Elastic constant C44, bulk modulus and formation energy of crystals that contain lithium

For each of 11 crystals that contain lithium, the following table gives the elastic constant C44, bulk modulus and formation energy as calculated with PBEsol in VASP 6.6.1.

| crystal | structure | C44 (GPa) | bulk modulus (GPa) | formation energy (eV/atom) |
|---|---|---|---|---|
| LiCo2Sn | Heusler | 99.7 | 142.7 | −0.0541 |
| LiPd7 | Fm-3m | 81.8 | 176.9 | −0.1505 |
| Li3Pb | Fm-3m | 34.1 | 27.6 | −0.3520 |
| Li2PtH4 | I4/mmm | 8.0 | 36.0 | −0.4488 |
| LiInPtSn | F-43m | 36.2 | 96.7 | −0.4672 |
| LiSiBSe4 | I-4 | 29.5 | 38.4 | −0.4953 |
| Li2Zn3Te4 | P-43m | 21.2 | 37.5 | −0.5779 |
| Li6BiSb | R-3m | 22.2 | 32.1 | −0.6096 |
| LiBiO3 | R-3c | 78.9 | 115.8 | −1.2808 |
| LiScS2 | R-3m | 30.9 | 59.7 | −1.8288 |
| LiMgF3 | cubic perovskite | 31.3 | 78.1 | −3.1220 |

In most cases, a higher bulk modulus goes together with a higher elastic constant C44. Compared with Li3Pb, LiSiBSe4 has a higher bulk modulus (38.4 GPa vs. 27.6 GPa) and still a lower elastic constant C44 (29.5 GPa vs. 34.1 GPa), contrary to the trend. Among these crystals, LiCo2Sn has the highest elastic constant C44, 99.7 GPa, and Li2PtH4 the lowest elastic constant C44, 8.0 GPa.